Maximum shift of a host atom and outward shift of the neighbours of point defects in crystals that contain silicon

Each of the 7 point defects in crystals that contain silicon in the table was calculated with GFN1-xTB using tblite 0.8.0, and the columns give their maximum shift of a host atom and outward shift of the neighbours.

| crystal | crystal structure | defect | max. shift of a host atom (Å) | mean outward shift of neighbours (Å) |
|---|---|---|---|---|
| SiGe7 | Pmm2 | Ge vacancy (site 4 of 5), +3% biaxial strain in the (100) plane, cell of 31 atoms | 0.182 | 0.00 |
| TiSi3C4 | Pmm2 | Ti vacancy, cell of 31 atoms | 0.774 | −0.20 |
| Si5SnC6 | P3m1 | C vacancy (site 5 of 6), cell of 47 atoms | 0.526 | −0.16 |
| SiGe5 | Imm2 | Ge vacancy (next to 3 Ge and 1 Si), cell of 29 atoms | 0.169 | −0.07 |
| Si7Sn | Pm | Si-on-Sn antisite, −1% biaxial strain in the (001) plane, cell of 32 atoms | 0.251 | −0.20 |
| SiGe3Sn2 | P3m1 | Sn-on-Si antisite (next to 4 Sn), cell of 36 atoms | 0.216 | 0.19 |
| Si4Ge3Sn | P3m1 | Ge-on-Si antisite (next to 1 Ge and 3 Sn), cell of 32 atoms | 0.163 | 0.07 |

Among the entries, 4 crystals contain germanium. Their outward shift of the neighbours averages 0.05 Å, while the others average −0.19 Å. As a rule, though not always, a crystal with a larger outward shift of the neighbours has a smaller maximum shift of a host atom. The Sn-on-Si antisite in SiGe3Sn2 and the Ge vacancy in SiGe5 go against this trend. The Sn-on-Si antisite in SiGe3Sn2 has the larger outward shift of the neighbours of the two (0.19 Å against −0.07 Å), yet its maximum shift of a host atom, 0.216 Å, is larger than that of the Ge vacancy in SiGe5, 0.169 Å.